Density of states near the Fermi level, substitution energy and distance to the site's neighbours in point defects in crystals that contain silicon

The table lists the density of states near the Fermi level, substitution energy and distance to the site's neighbours of 15 point defects in crystals that contain silicon, calculated with r2SCAN in the unnamed plane-wave code.

| crystal | crystal structure | defect | DOS within 0.4 eV of the Fermi level (states/eV per atom) | substitution energy (eV) | mean distance to neighbours (Å) |
|---|---|---|---|---|---|
| Zr5Si3 | P6_3/mcm | Ge-doped, cell of 48 atoms | 0.5 | -0.02 | 2.95 |
| CoPdIr2Si8 | Cmmm | Pt-doped, cell of 24 atoms | 0.2 | 0.12 | 2.49 |
| Si3Ge4Sn | Cm | Al-doped, cell of 32 atoms | 0.1 | 0.20 | 2.49 |
| Si3Sn2 | R-3m | Al-doped, cell of 30 atoms | 0.1 | -0.52 | 2.55 |
| NiSi2 | fluorite | Zr-doped, cell of 24 atoms | 0.4 | 2.99 | 2.63 |
| ZrTi3Si8 | Amm2 | As-doped, cell of 36 atoms | 0.3 | 0.30 | 2.65 |
| Co3NiSi8 | Cmmm | Ru-doped, cell of 24 atoms | 0.3 | 0.70 | 2.40 |
| ZrHfTi2Si4 | P-1 | Ga-doped, cell of 32 atoms | 0.3 | 0.39 | 2.69 |
| Nb3Si | Pm-3n | Ta-doped, cell of 32 atoms | 1.0 | 0.15 | 2.96 |
| SiSn | Ama2 | As-doped, cell of 32 atoms | 0.4 | -0.60 | 2.51 |
| TiTaSi4 | F222 | V-doped, cell of 36 atoms | 0.3 | 0.67 | 2.82 |
| NbSi2 | P6_422 | Zr-doped, cell of 27 atoms | 0.3 | 0.13 | 2.75 |
| ZrTiSi2 | Pmc2_1 | As-doped, cell of 32 atoms | 0.4 | 0.19 | 2.69 |
| MoSi2 | I4/mmm | Mn-doped, cell of 27 atoms | 0.1 | 1.36 | 2.56 |
| ZrCo2Si2 | I4/mmm | W-doped, cell of 25 atoms | 0.5 | 3.48 | 2.93 |

- For these crystals, the substitution energy and the distance to the site's neighbours appear unrelated.
- The 3 crystals in the table that contain tin differ in mean substitution energy from the others: -0.31 eV compared with 0.87 eV.
- W-doped ZrCo2Si2 has the highest substitution energy in the table, 3.48 eV. The lowest value, -0.60 eV, belongs to As-doped SiSn.

Only neutral defects are treated, and the energies assume that atoms are exchanged with the pure elements.